The distance to the site's neighbours, gap between filled and empty levels and change in volume per atom shown here were calculated for 12 point defects in crystals that contain indium with the unnamed plane-wave code at the HSE06 level.

| crystal | crystal structure | defect | mean distance to neighbours (Å) | gap between filled and empty levels (eV) | change in volume (%) |
|---|---|---|---|---|---|
| CuInS2 | I-42d | 25% Ga | 2.3143 | 1.5 | -3.0 |
| InCdAgSe3 | Cm | Na-doped, cell of 36 atoms | 2.7761 | 0.0 | 0.3 |
| InCuTe2 | I-42d | Ga-doped, cell of 32 atoms | 2.6691 | 1.1 | -1.2 |
| In4CuAg3Te8 | P-4 | As-doped, cell of 32 atoms | 2.5568 | 0.0 | -1.6 |
| In3CuAs2Te2 | P-4m2 | Hg-doped, cell of 32 atoms | 2.8221 | 0.0 | 3.0 |
| In2Si2O7 | Fd-3m | Ge-doped, cell of 44 atoms | 1.8785 | 3.7 | 1.3 |
| InGaZnO4 | R3m | Pt-doped, cell of 28 atoms | 2.0407 | 1.2 | 1.6 |
| InAs | wurtzite | 6.25% Si | 2.5743 | 0.0 | -0.1 |
| In2O3 | R-3c | 25% Cu | 2.0164 | 2.3 | -7.0 |
| In2S3 | R-3c | Al-doped, cell of 30 atoms | 2.4643 | 1.6 | -2.0 |
| InHgPSe | R3m | 7.69% Ga | 2.4263 | 0.6 | -1.0 |
| In2CdO4 | spinel | Ga-doped, cell of 56 atoms | 2.0341 | 2.5 | -1.2 |

Most crystals with a larger gap between filled and empty levels have a smaller distance to the site's neighbours, with some exceptions. Ga-doped InCuTe2 and As-doped In4CuAg3Te8 go against this. Ga-doped InCuTe2 has the larger gap between filled and empty levels (1.1 eV against 0.0 eV), yet its distance to the site's neighbours, 2.6691 Å, is larger than that of As-doped In4CuAg3Te8, 2.5568 Å. Al-doped In2S3 and Pt-doped InGaZnO4 also run against the trend. The gap between filled and empty levels of Al-doped In2S3 is larger (1.6 eV against 1.2 eV), but the distance to the site's neighbours of Al-doped In2S3, 2.4643 Å, is larger than the 2.0407 Å found for Pt-doped InGaZnO4. Splitting the table by whether the crystals contain oxygen gives a mean gap between filled and empty levels of 2.4 eV for those 4 and 0.6 eV for the others.